Computed electron affinity, band gap and ionisation energy for single layers that contain sulfur

The following table gives the electron affinity, band gap and ionisation energy of 15 single layers that contain sulfur, as calculated with rev-vdW-DF2 in CP2K. The atomic positions and cell shapes were taken from an earlier relaxation with PBE+D3(BJ).

| crystal | electron affinity (eV) | band gap (eV) | ionisation energy (eV) |
|---|---|---|---|
| ReSeS | 4.0 | 1.4 | 5.394 |
| Hf3Se5S | 5.1 | 0.7 | 5.808 |
| PtSn2Se4S2 | 4.9 | 1.0 | 5.912 |
| W2MoS6 | 4.1 | 1.9 | 5.932 |
| ZnPS3 | 3.8 | 2.2 | 5.967 |
| Hf3Se2S4 | 5.2 | 0.9 | 6.101 |
| HfPtS4 | 5.2 | 0.9 | 6.108 |
| MoS2 | 4.3 | 1.8 | 6.114 |
| In3Se2S | 4.6 | 1.6 | 6.162 |
| Hf2TiS6 | 5.8 | 0.6 | 6.345 |
| ZrHf2Ti2S10 | 5.8 | 0.6 | 6.395 |
| Hf3TiS8 | 5.8 | 0.6 | 6.410 |
| HfS2 | 5.3 | 1.3 | 6.571 |
| ZrHf3S8 | 5.4 | 1.2 | 6.590 |
| ZrHfSn2S8 | 5.5 | 1.3 | 6.833 |

Averaged over the 3 crystals that contain titanium, the band gap was 0.6 eV, compared with 1.4 eV for the remaining crystals. A tendency was apparent for the electron affinity to be smaller in crystals whose band gap was larger. An exception to this tendency was ZrHfSn2S8: its band gap was larger than that of Hf3Se5S (1.3 eV against 0.7 eV), yet its electron affinity was larger (5.5 eV against 5.1 eV).